## Mean nearest-neighbour distance and formation energy across a set of crystals of space group Pmmn that contain oxygen

The workflow computed mean nearest-neighbour distance and formation energy for 6 crystals of space group Pmmn that contain oxygen. It used MACE-MPA-0 as the method and MACE as the program. The results are collected in the following table. The mean atomic mass is fixed by the composition. The calculations play no part in it.

| crystal | mean nearest-neighbour distance (Å) | mean atomic mass (u) | formation energy (eV/atom) |
|---|---|---|---|
| ZnCu2O3 | 1.96 | 40.1 | -0.910 |
| CaCu2O3 | 1.94 | 35.9 | -1.501 |
| TiSiGe2O8 | 1.85 | 29.1 | -2.357 |
| Nb2O5 | 1.89 | 38.0 | -2.737 |
| CaTi2O5 | 1.89 | 27.0 | -3.282 |
| ZrHfO4 | 2.07 | 55.6 | -3.586 |

As a rule, the mean atomic mass is higher in crystals whose mean nearest-neighbour distance is larger. CaCu2O3 and Nb2O5 are an example of an exception. Although the mean nearest-neighbour distance of CaCu2O3 is larger, at 1.94 Å against 1.89 Å, its mean atomic mass is lower, at 35.9 u against 38.0 u. The mean nearest-neighbour distance is largest for ZrHfO4 (2.07 Å) and smallest for TiSiGe2O8 (1.85 Å).